**Mean nearest-neighbour distance, minimum optical phonon frequency and maximum zone-centre phonon frequency without LO shift of crystals that contain selenium**

Using UPET 0.3.1 and PET-MAD-S 1.6, the mean nearest-neighbour distance, minimum optical phonon frequency and maximum zone-centre phonon frequency without LO shift were calculated for 15 crystals that contain selenium. The results are tabulated below. Unlike the other columns, the mean atomic mass is obtained from the formula rather than from the calculations.

```
crystal,mean nearest-neighbour distance (Å),min. optical phonon at Γ (cm⁻¹),"max. phonon at Γ, no LO shift (cm⁻¹)",mean atomic mass (u)
Cu6SeC (P-6m2),2.16,-292,707.0,59
Ge2Bi2Se5 (Cm),2.65,-95,193.8,106
Ba3WSe6 (Fm-3m),2.82,-76,276.0,107
ScAuSe2 (I4_1/amd),2.72,-46,211.6,100
ZnPb2Se3 (P-3m1),2.90,-28,168.1,119
Na2WSe4 (spinel),2.52,34,310.4,78
Cd7Se5S2 (Immm),2.77,37,231.9,89
InCuSeS (P3m1),2.40,37,270.8,72
BeAg2SnSe4 (I-42m),2.40,47,502.2,82
Cd2SeS (P-4m2),2.58,48,249.9,84
MgPb2SeS2 (Immm),2.81,49,218.1,97
Mg2Zn2Te3Se (Pmm2),2.60,50,286.6,80
ZnCu2SnSe3S (Cm),2.36,63,293.7,73
MgCu3SeS3 (Pm),2.28,64,370.3,49
NaLuSe2 (R-3m),2.86,113,193.7,89
```

The maximum zone-centre phonon frequency without LO shift is highest for Cu6SeC and lowest for ZnPb2Se3, with values of 707.0 cm⁻¹ and 168.1 cm⁻¹ respectively. Taken as a whole, the entries with a higher maximum zone-centre phonon frequency without LO shift show a smaller mean nearest-neighbour distance in most cases. Ba3WSe6 and Ge2Bi2Se5 run counter to this tendency. Ba3WSe6 has the higher maximum zone-centre phonon frequency without LO shift of the two, 276.0 cm⁻¹ against 193.8 cm⁻¹, but a larger mean nearest-neighbour distance, 2.82 Å against 2.65 Å. A further exception is Mg2Zn2Te3Se compared with InCuSeS: the maximum zone-centre phonon frequency without LO shift of Mg2Zn2Te3Se is higher (286.6 cm⁻¹ against 270.8 cm⁻¹), yet its mean nearest-neighbour distance is larger (2.60 Å against 2.40 Å). The 4 crystals that contain copper have a mean maximum zone-centre phonon frequency without LO shift of 410.4 cm⁻¹, compared with 258.4 cm⁻¹ for the others. By convention, imaginary phonon frequencies are reported in the table as negative numbers. A structure with such a frequency is not stable in its present form.